Maximum shift of a host atom and outward shift of the neighbours in a set of point defects in crystals that contain zinc

Listed below are 17 point defects in crystals that contain zinc together with their maximum shift of a host atom and outward shift of the neighbours, each obtained from a MACE-MPA-0 calculation in MACE.

```
crystal	crystal structure	defect	max. shift of a host atom (Å)	mean outward shift of neighbours (Å)
Zn8Cu5	I-43m	Cu-on-Zn antisite (11-fold site), cell of 26 atoms	0.1	-0.025
Zn2TeS	R3m	S-on-Te antisite, cell of 28 atoms	0.2	-0.226
Mg7ZnO8	C2/m	O vacancy (site 1 of 4), cell of 31 atoms	0.0	0.010
MgZnO2	P3m1	Zn vacancy (site 2 of 3), cell of 35 atoms	0.5	0.252
Zn4CdO5	R3m	Zn vacancy (site 2 of 4), cell of 29 atoms	0.3	0.242
Zn4HgTe5	R3m	Hg-on-Zn antisite (site 1 of 4), cell of 30 atoms	0.2	0.143
Mg2ZnO3	Cc	O vacancy (site 3 of 3), cell of 35 atoms	0.3	-0.148
LiZn3	P6_3/mmc	Zn-on-Li antisite, cell of 24 atoms	0.0	0.023
ZnAlInS4	R3m	Al-on-Zn antisite, cell of 28 atoms	0.2	-0.078
MgZn3O4	Pmm2	O vacancy (next to 2 Mg and 2 Zn), cell of 31 atoms	0.3	-0.151
Zn2CdTe3	P3m1	Zn vacancy (site 2 of 2), cell of 23 atoms	0.2	-0.118
MgZn2CdO4	Pm	O vacancy (site 4 of 4), cell of 31 atoms	0.4	-0.190
Zn2SeS	R3m	S-on-Se antisite, cell of 28 atoms	0.1	-0.089
Zn2GeSnO6	R3	Sn-on-Zn antisite (site 2 of 2), cell of 40 atoms	0.1	-0.006
Zn4GeSnO8	F-43m	O vacancy (1-fold site), cell of 27 atoms	0.2	-0.111
MgZn4SeS4	R3m	Zn vacancy (site 3 of 4), cell of 29 atoms	0.1	0.021
MgZnCdO3	Cm	Cd vacancy (site 2 of 2), cell of 35 atoms	0.6	0.199
```

In this table the outward shift of the neighbours and the maximum shift of a host atom vary without any obvious connection to one another. The largest outward shift of the neighbours in the table belongs to the Zn vacancy in MgZnO2 (0.252 Å). The smallest outward shift of the neighbours belongs to the S-on-Te antisite in Zn2TeS (−0.226 Å).